**Band gaps of crystals that contain zinc**

Below are band gaps of 13 crystals that contain zinc. We calculated them with FLEUR at the revPBE level. Structure relaxation was done separately, with PBEsol. Mean atomic masses were not calculated. They were taken from the formulas.

| crystal | mean atomic mass (u) | band gap (eV) |
|---|---|---|
| Mg3ZnO4 (Cmmm) | 25 | 3.49 |
| MgZnO2 (R-3m) | 30 | 2.72 |
| MgZnO2 (P3m1) | 30 | 1.90 |
| ZnGeN2 (P3m1) | 42 | 0.00 |
| CaZn2P2 (P-3m1) | 47 | 0.87 |
| Ba2ZnTeO6 (Fm-3m) | 56 | 1.04 |
| CaZn2As2 (P-3m1) | 64 | 0.58 |
| MgZnTe2 (P-4m2) | 86 | 1.73 |
| ZnTe (P6_3mc) | 96 | 1.48 |
| La6ZnGeC2 (P4/mmm) | 100 | 0.00 |
| La6ZnSnC2 (P4/mmm) | 104 | 0.00 |
| Zn2Au (I4/mmm) | 109 | 0.00 |
| Zn2Bi (I4_1/amd) | 113 | 0.00 |

Averaged over the 4 crystals that contain magnesium, the band gap is 2.46 eV. For the rest it is 0.44 eV. Crystals with a higher mean atomic mass mostly have a smaller band gap. ZnTe breaks the pattern when set beside ZnGeN2. Its mean atomic mass is higher (96 u against 42 u). Its band gap, however, is larger (1.48 eV against 0.00 eV).

With revPBE, calculated band gaps usually come out below the measured values.